Films that contain chlorine and their minimum direct gap and mean nearest-neighbour distance

Here we have 17 films that contain chlorine, and for each one the table lists the minimum direct gap and mean nearest-neighbour distance, which we calculated with PBEsol in GPAW.

<table>
<tr><th>crystal</th><th>crystal structure</th><th>film</th><th>minimum direct gap (eV)</th><th>mean nearest-neighbour distance (Å)</th></tr>
<tr><td>LiAgCl2(110)</td><td>P4/mmm</td><td>5.3 Å</td><td>2.680</td><td>2.5374</td></tr>
<tr><td>Cd2AsCl(11-20)</td><td>R3m</td><td>4.4 Å</td><td>2.214</td><td>2.5201</td></tr>
<tr><td>Rb2SnCl6(111)</td><td>Fm-3m</td><td>5.8 Å</td><td>2.886</td><td>2.6509</td></tr>
<tr><td>Si2Ge2Cl(010)</td><td>–</td><td>13 Å, H-capped, Cl at the surface</td><td>0.454</td><td>2.2688</td></tr>
<tr><td>CuCl(11-20)</td><td>wurtzite</td><td>3.7 Å</td><td>1.655</td><td>2.2027</td></tr>
<tr><td>Ga2AsCl(100)</td><td>Pmn2_1</td><td>4.0 Å</td><td>1.371</td><td>2.4218</td></tr>
<tr><td>KNa2Cl3(010)</td><td>Immm</td><td>14.8 Å</td><td>4.949</td><td>2.8319</td></tr>
<tr><td>LiCl(110)</td><td>rock salt</td><td>12.6 Å</td><td>5.117</td><td>2.4582</td></tr>
<tr><td>Cs2GeCl6(111)</td><td>Fm-3m</td><td>5.9 Å</td><td>2.459</td><td>2.5817</td></tr>
<tr><td>CsRbCl2(110)</td><td>P4/mmm</td><td>10.1 Å</td><td>4.612</td><td>3.3013</td></tr>
<tr><td>NaLiCl2(110)</td><td>P4/mmm</td><td>5.4 Å</td><td>5.417</td><td>2.5395</td></tr>
<tr><td>Rb2CdCl4(100)</td><td>I4/mmm</td><td>7.8 Å</td><td>3.494</td><td>2.7452</td></tr>
<tr><td>Tl2BrCl(11-20)</td><td>R-3m</td><td>9.1 Å</td><td>2.826</td><td>2.9860</td></tr>
<tr><td>ZnCdNCl(11-20)</td><td>R3m</td><td>3.5 Å</td><td>2.161</td><td>2.0523</td></tr>
<tr><td>CaCl2(010)</td><td>Pnnm</td><td>9.6 Å</td><td>5.301</td><td>2.6723</td></tr>
<tr><td>CuAgCl2(001)</td><td>–</td><td>11 Å, Cu at the surface</td><td>0.919</td><td>2.4504</td></tr>
<tr><td>SiGe2Cl(001)</td><td>–</td><td>10 Å, H-capped, Cl at the surface</td><td>0.673</td><td>2.2593</td></tr>
</table>

So mean nearest-neighbour distance and minimum direct gap tend to rise together, and a larger mean nearest-neighbour distance generally means a larger minimum direct gap. Not every crystal fits, though. Tl2BrCl(11-20) has a mean nearest-neighbour distance of 2.9860 Å against 2.5395 Å for NaLiCl2(110), but its minimum direct gap, at 2.826 eV, is smaller than the 5.417 eV of NaLiCl2(110).